### Computed change in volume per atom and distance to the site's neighbours of bismuth-doped crystals

The change in volume per atom and distance to the site's neighbours in the following table were computed in the unnamed code with r2SCAN, for 13 bismuth-doped crystals.

| crystal | crystal structure | defect | change in volume (%) | mean distance to neighbours (Å) |
|---|---|---|---|---|
| Ca3SnO | Pm-3m | Bi-doped, cell of 40 atoms | 0.032 | 3.451 |
| Mg2ZnCd2HgTe6 | C2 | Bi-doped, cell of 36 atoms | 2.205 | 3.049 |
| PdTe | NiAs type | Bi-doped, cell of 32 atoms | 0.228 | 2.866 |
| SiGe3Sn2 | P3m1 | Bi-doped, cell of 36 atoms | 0.993 | 2.790 |
| Hg4TeS3 | P-43m | Bi-doped, cell of 32 atoms | 0.567 | 2.773 |
| InP | zinc blende | Bi-doped, cell of 32 atoms | 1.911 | 2.765 |
| Si9Sn5 | R3m | Bi-doped, cell of 42 atoms | 0.730 | 2.759 |
| BaSrSi4 | P-3m1 | Bi-doped, cell of 24 atoms | 3.577 | 2.748 |
| SiGe4 | I-4m2 | Bi-doped, cell of 30 atoms | 3.161 | 2.722 |
| Ta3Nb5N8 | Pm | Bi-doped, cell of 32 atoms | 2.883 | 2.409 |
| Ba3ZrHf2O9 | P4/mmm | Bi-doped, cell of 30 atoms | 2.186 | 2.213 |
| Si3Ge2SnN8 | Pm | Bi-doped, cell of 28 atoms | 6.257 | 2.151 |
| Si3GeO8 | P2/m | Bi-doped, cell of 48 atoms | 5.090 | 2.108 |

The smallest change in volume per atom belongs to Bi-doped Ca3SnO, at 0.032 %. The largest belongs to Bi-doped Si3Ge2SnN8, at 6.257 %. There is a general tendency for the change in volume per atom to fall as the distance to the site's neighbours rises, though not in every case. Compare Bi-doped Mg2ZnCd2HgTe6 and Bi-doped Si9Sn5: the distance to the site's neighbours is larger for Bi-doped Mg2ZnCd2HgTe6 (3.049 Å, against 2.759 Å), but the change in volume per atom is larger (2.205 %, against 0.730 %). If you separate the 4 crystals that contain germanium from the others, the mean change in volume per atom comes to 3.875 % for them and 1.591 % for the rest.